### Sheets that contain oxygen: ionisation energy, electron affinity and band gap

For 11 sheets that contain oxygen, ionisation energy, electron affinity and band gap were calculated with GPAW at the HSE06@PBE level, and the results are collected below. Before these calculations, all structures were relaxed with rev-vdW-DF2.

```
crystal           form  ionisation energy (eV)  electron affinity (eV)  band gap (eV)
WMoBr4O4      2 layers                     7.6                   5.391            2.2
MoBr2O2       2 layers                     7.6                   5.334            2.3
PdSeO3        2 layers                     6.3                   3.765            2.5
SnO           3 layers                     5.7                   3.028            2.6
GePbO2        2 layers                     5.2                   2.354            2.8
MoO3      single layer                     9.6                   6.334            3.2
CdH2O2        2 layers                     5.7                   2.081            3.6
CdMoTeO6      2 layers                     8.9                   4.446            4.5
As3H5O10  single layer                     9.2                   3.893            5.3
GeSiO3    single layer                     6.7                   1.188            5.5
LiHO          2 layers                     6.4                   0.889            5.6
```

Looking across the table, electron affinity and ionisation energy tend to rise together, although the trend is not strict. The trend does not hold for SnO and GeSiO3. Although SnO has the larger electron affinity (3.028 eV against 1.188 eV), its ionisation energy is lower: 5.7 eV against 6.7 eV.